## Band gap and effective electron mass across crystals of space group Imm2 that contain arsenic

What follows are the calculated band gap and effective electron mass of 17 crystals of space group Imm2 that contain arsenic. The method was PBE, and the program was VASP 6.6.1.

| crystal | band gap (eV) | electron mass (mₑ) |
|---|---|---|
| Al4GaAs5 | 1.36 | 0.09 |
| AlIn4AsP4 | 0.56 | 0.06 |
| AlB4Sb2As3 | 0.55 | 0.33 |
| Al2GaSb2As | 0.42 | 0.05 |
| Al3In2Sb4As | 0.32 | 0.03 |
| Al5Sb4As | 0.91 | 0.11 |
| Al2Ga3Sb2As3 | 0.31 | 0.03 |
| Ga7AsP6 | 1.28 | 0.09 |
| Ga3As2P | 0.58 | 0.04 |
| Ga5AsP4 | 1.22 | 0.08 |
| Al6BAs6P | 0.97 | 0.24 |
| Al2Ga3SbAs4 | 0.37 | 0.04 |
| Al6GaSbAs6 | 0.96 | 0.11 |
| Al2Ga2InAs5 | 0.42 | 0.04 |
| Al6GaAs6N | 0.96 | 0.11 |
| Al2InSbAs2 | 0.31 | 0.04 |
| Al5Sb2As2P | 0.64 | 0.35 |

Crystals that contain indium number 4 here. They have a mean band gap of 0.40 eV, while the others have one of 0.81 eV. The effective electron mass and the band gap mostly move together. A larger effective electron mass usually comes with a larger band gap. AlB4Sb2As3 and Ga5AsP4 break the pattern. The effective electron mass of AlB4Sb2As3, 0.33 mₑ, is larger than the 0.08 mₑ of Ga5AsP4. Even so, its band gap is smaller: 0.55 eV against 1.22 eV. Computing a crystal's properties does not show that it can be made. Several of these crystals exist only on paper.